Results for titanium vacancies: outward shift of the neighbours and maximum shift of a host atom

The following table gives the outward shift of the neighbours and maximum shift of a host atom for 10 titanium vacancies. The values are results of PET-OMat-S calculations run in UPET.

| crystal | crystal structure | defect | mean outward shift of neighbours (Å) | max. shift of a host atom (Å) |
|---|---|---|---|---|
| TiNb3N4 | P-6m2 | Ti vacancy, cell of 31 atoms | 0.1 | 0.12 |
| TiTaNb2C2 | P3m1 | Ti vacancy, cell of 23 atoms | 0.1 | 0.09 |
| Ti3TaSi4 | Pmmm | Ti vacancy (site 3 of 3), cell of 31 atoms | −0.1 | 0.12 |
| TiSe2 | – | Ti vacancy, sheet, cell of 35 atoms | 0.0 | 0.08 |
| TiAl2 | Cmcm | Ti vacancy, cell of 35 atoms | 0.0 | 0.13 |
| HfTi2CN2 | Imm2 | Ti vacancy (site 2 of 2), cell of 29 atoms | 0.1 | 0.13 |
| TiMoSi4 | P2/c | Ti vacancy, cell of 23 atoms | −0.1 | 0.14 |
| Ti | hcp | Ti vacancy, cell of 35 atoms | 0.0 | 0.07 |
| TiWC2 | P-6m2 | Ti vacancy, cell of 31 atoms | 0.0 | 0.06 |
| BaSrTi2O6 | I4mm | Ti vacancy, cell of 29 atoms | 0.1 | 0.31 |

The outward shift of the neighbours and the maximum shift of a host atom do not appear to be related in any systematic way for these crystals. The largest maximum shift of a host atom in the table belongs to the Ti vacancy in BaSrTi2O6 (0.31 Å), whereas the smallest maximum shift of a host atom is found for the Ti vacancy in TiWC2 (0.06 Å).